Calculated band gaps for 7 crystals of space group I4_1/a that contain oxygen. Method: PBE. Code: Quantum ESPRESSO. Relaxation was done separately, with PBEsol. The mean atomic mass column comes from the formula, not from the calculations.

| crystal | mean atomic mass (u) | band gap (eV) |
|---|---|---|
| ZrSiO4 | 30.55 | 4.3 |
| ZrTiO4 | 33.85 | 3.2 |
| ZrGeO4 | 37.98 | 4.0 |
| VInO4 | 38.29 | 1.7 |
| HfTiO4 | 48.39 | 3.3 |
| ZrHfO4 | 55.62 | 4.4 |
| WPbO4 | 75.84 | 3.2 |

Band gap runs from 1.7 eV for VInO4 up to 4.4 eV for ZrHfO4. Sorting by band gap says little about mean atomic mass here.